### Change in volume per atom and distance to the site's neighbours for a set of point defects in crystals that contain sulfur

The following table collects calculated values of the change in volume per atom and distance to the site's neighbours for 11 point defects in crystals that contain sulfur. Each value was obtained with rSCAN, as implemented in GPAW.

| crystal | crystal structure | defect | change in volume (%) | mean distance to neighbours (Å) |
|---|---|---|---|---|
| LiGaS2 | R3m | 12.5% Br | 7.4 | 2.71 |
| Li3NbS4 | P-43m | 16.7% Ga | 6.0 | 2.70 |
| Cd2SeS | P3m1 | 25% Ga | -2.0 | 2.51 |
| ZnCd2HgS4 | P3m1 | 25% As | 1.5 | 2.62 |
| CdS | rock salt | 12.5% Lu | 1.6 | 2.72 |
| TaCu3S4 | P-43m | 25% Cl | 3.5 | 2.90 |
| Zn2SeS | P3m1 | 25% Li | 1.3 | 2.47 |
| ZnS | P6_3mc | As-doped, cell of 32 atoms | 0.9 | 2.40 |
| Co3S4 | Fd-3m | 12.5% Te | 4.5 | 2.46 |
| Mg2Zn3CdS6 | P3m1 | 16.7% P | 0.3 | 2.40 |
| TiSn3S8 | R-3m | 12.5% I | 7.6 | 3.03 |

Averaged over the 4 crystals that contain zinc, the distance to the site's neighbours is 2.47 Å. The remaining crystals average 2.72 Å. Where the change in volume per atom is larger, the distance to the site's neighbours is mostly larger too. The tendency does not hold for Co3S4 with 12.5% Te and ZnCd2HgS4 with 25% As. Of the two, Co3S4 with 12.5% Te has the larger change in volume per atom, at 4.5 % compared with 1.5 %. Its distance to the site's neighbours, however, is smaller: 2.46 Å compared with 2.62 Å.